This table holds electron affinity, ionisation energy and minimum direct gap for 8 films with (111) faces. The values come from PBE calculations run in VASP 6.6.1.

```
crystal,crystal structure,film,electron affinity (eV),ionisation energy (eV),minimum direct gap (eV)
CdF2(111),fluorite,19.0 Å,5.3,8.3,3.270
K2PtCl6(111),Fm-3m,11.5 Å,4.7,6.7,1.953
Si(111),diamond,"12.6 Å, H-capped",3.8,4.8,1.669
SrF2(111),fluorite,13.5 Å,1.4,7.7,6.399
K2S(111),antifluorite,8.6 Å,1.2,3.2,2.104
BaF2(111),fluorite,7.2 Å,1.2,7.2,6.056
Na2Li4Te3(111),–,"11 Å, Na at the surface",1.1,2.8,1.630
C(111),diamond,"4.1 Å, H-capped",1.1,4.1,3.030
```

The minimum direct gap ranges from 1.630 eV for Na2Li4Te3(111) up to 6.399 eV for SrF2(111). Crystals with a larger minimum direct gap mostly have a higher ionisation energy as well. An exception appears with K2S(111) (minimum direct gap 2.104 eV, ionisation energy 3.2 eV) and Si(111) (minimum direct gap 1.669 eV, ionisation energy 4.8 eV): the crystal with the larger minimum direct gap, K2S(111), has the lower ionisation energy. C(111) and K2PtCl6(111) also go against the tendency. The minimum direct gap of C(111) is larger, at 3.030 eV compared with 1.953 eV for K2PtCl6(111), but its ionisation energy is lower, with 4.1 eV against 6.7 eV. Of the crystals in the table, 3 contain fluorine. Their mean minimum direct gap is 5.242 eV, and that of the others is 2.077 eV.